### Results for point defects in crystals that contain scandium: outward shift of the neighbours and defect formation energy

For 16 point defects in crystals that contain scandium, the outward shift of the neighbours and defect formation energy were calculated with MACE at the MACE-MPA-0 level. The results are given in the table.

| crystal | crystal structure | defect | mean outward shift of neighbours (Å) | defect formation energy (eV) |
|---|---|---|---|---|
| ScGa2InO6 | R3 | Ga vacancy (site 2 of 2), cell of 39 atoms | 0.2 | 7.7 |
| Sc2AlGaO6 | R3 | Sc vacancy (site 2 of 2), cell of 39 atoms | 0.2 | 11.4 |
| YScAl2N4 | R-3m | Y-on-Al antisite, cell of 32 atoms | 0.1 | 0.5 |
| Y2ScGaN4 | R3m | Y vacancy (site 2 of 2), cell of 31 atoms | 0.1 | 6.0 |
| ScAl3O6 | R3 | Al vacancy (site 3 of 3), cell of 39 atoms | 0.1 | 11.0 |
| ScTaInC | P-6m2 | Ta vacancy, cell of 31 atoms | 0.1 | 3.6 |
| YSc3Al2N6 | P3m1 | N vacancy (site 5 of 6), cell of 47 atoms | 0.1 | 3.5 |
| Sc2ZnSiO6 | P2_1/c | Zn vacancy, cell of 39 atoms | 0.1 | 3.5 |
| Sc2GaInO6 | R3 | In-on-Sc antisite (site 1 of 2), cell of 40 atoms | 0.1 | 4.9 |
| Y2Sc3InN6 | Pm | N vacancy (site 6 of 6), cell of 35 atoms | 0.0 | 2.4 |
| ScVSi2S2 | P4mm | V vacancy, cell of 23 atoms | 0.0 | 1.3 |
| Sc3InO | Pm-3m | O vacancy, cell of 34 atoms | 0.0 | 6.8 |
| ScVSi2 | Pmn2_1 | Si vacancy (next to 4 Sc, 2 Si and 3 V), cell of 31 atoms | 0.0 | 2.0 |
| ScAu3 | P6_3/mmc | Au vacancy, cell of 23 atoms | 0.0 | 1.0 |
| Sc2GeTe3Se | – | Ge vacancy, sheet, cell of 27 atoms | −0.1 | 1.0 |
| ScAlBi2O6 | R3 | Sc-on-Bi antisite (site 2 of 2), cell of 30 atoms | −0.2 | −4.9 |

Crystals with a higher defect formation energy tend to have a larger outward shift of the neighbours as well. A departure from this tendency is seen for the O vacancy in Sc3InO and the Y-on-Al antisite in YScAl2N4. Although the defect formation energy of the O vacancy in Sc3InO (6.8 eV) is higher than that of the Y-on-Al antisite in YScAl2N4 (0.5 eV), its outward shift of the neighbours is smaller, at 0.0 Å against 0.1 Å.

The defect formation energy ranges from −4.9 eV for the Sc-on-Bi antisite in ScAlBi2O6 to 11.4 eV for the Sc vacancy in Sc2AlGaO6. A mean defect formation energy of 7.5 eV is obtained for the 4 crystals that contain gallium, compared with 2.6 eV for the rest.

All defects are neutral. Their energies are given for atoms exchanged with the pure elements.